**Films that contain aluminium: mean nearest-neighbour distance and surface energy**

Collected here are 15 films that contain aluminium together with their mean nearest-neighbour distance and surface energy, as calculated in UPET 0.3.1 with PET-OMat-S+D3(BJ).

```json
[
  {"crystal": "InAlSb2(11-20)", "crystal structure": "R3m", "film": "11.2 Å", "mean nearest-neighbour distance (Å)": 2.704, "surface energy (J/m²)": 0.61},
  {"crystal": "AlIn4As5(100)", "crystal structure": "I-4m2", "film": "6.4 Å", "mean nearest-neighbour distance (Å)": 2.596, "surface energy (J/m²)": 0.73},
  {"crystal": "AlGa4As5(100)", "crystal structure": "I-4", "film": "18.0 Å", "mean nearest-neighbour distance (Å)": 2.474, "surface energy (J/m²)": 1.08},
  {"crystal": "Al3InAs4(010)", "crystal structure": "Cm", "film": "6.1 Å", "mean nearest-neighbour distance (Å)": 2.470, "surface energy (J/m²)": 0.89},
  {"crystal": "SrAlGaSe4(101)", "crystal structure": "P4/nbm", "film": "9.6 Å", "mean nearest-neighbour distance (Å)": 2.463, "surface energy (J/m²)": 0.72},
  {"crystal": "AlTlAsP(11-20)", "crystal structure": "P3m1", "film": "6.2 Å", "mean nearest-neighbour distance (Å)": 2.450, "surface energy (J/m²)": 0.62},
  {"crystal": "AlInP2(100)", "crystal structure": "P-4m2", "film": "6.0 Å", "mean nearest-neighbour distance (Å)": 2.429, "surface energy (J/m²)": 0.99},
  {"crystal": "AlGa4As3P2(11-20)", "crystal structure": "R3m", "film": "5.9 Å", "mean nearest-neighbour distance (Å)": 2.391, "surface energy (J/m²)": 0.93},
  {"crystal": "Sc2AlN3(001)", "crystal structure": "Immm", "film": "18.5 Å", "mean nearest-neighbour distance (Å)": 2.095, "surface energy (J/m²)": 3.11},
  {"crystal": "ScAlIn2N4(010)", "crystal structure": "Cm", "film": "6.9 Å", "mean nearest-neighbour distance (Å)": 1.964, "surface energy (J/m²)": 1.69},
  {"crystal": "ScAl2InN4(11-20)", "crystal structure": "P3m1", "film": "6.6 Å", "mean nearest-neighbour distance (Å)": 1.922, "surface energy (J/m²)": 1.78},
  {"crystal": "GaAlN2(11-20)", "crystal structure": "P3m1", "film": "7.9 Å", "mean nearest-neighbour distance (Å)": 1.865, "surface energy (J/m²)": 2.39},
  {"crystal": "AlGaO3(11-20)", "crystal structure": "R3c", "film": "4.9 Å", "mean nearest-neighbour distance (Å)": 1.843, "surface energy (J/m²)": 1.86},
  {"crystal": "AlBPN(11-20)", "crystal structure": "P3m1", "film": "4.7 Å", "mean nearest-neighbour distance (Å)": 1.687, "surface energy (J/m²)": 1.73},
  {"crystal": "AlGaB2N4(010)", "crystal structure": "Cm", "film": "4.2 Å", "mean nearest-neighbour distance (Å)": 1.575, "surface energy (J/m²)": 1.76}
]
```

At 2.704 Å, the mean nearest-neighbour distance of InAlSb2(11-20) is the largest in the table. At the other end stands AlGaB2N4(010), whose mean nearest-neighbour distance of 1.575 Å is the smallest. Crystals with a larger mean nearest-neighbour distance tend to have a lower surface energy. One exception is Sc2AlN3(001), which has a larger mean nearest-neighbour distance than AlBPN(11-20) (2.095 Å against 1.687 Å) but a higher surface energy (3.11 J/m² against 1.73 J/m²). The comparison of AlGa4As5(100) and AlTlAsP(11-20) gives one more exception, because AlGa4As5(100) has the larger mean nearest-neighbour distance (2.474 Å against 2.450 Å) and still a surface energy that is higher, namely 1.08 J/m² for AlGa4As5(100) compared with 0.62 J/m² for AlTlAsP(11-20).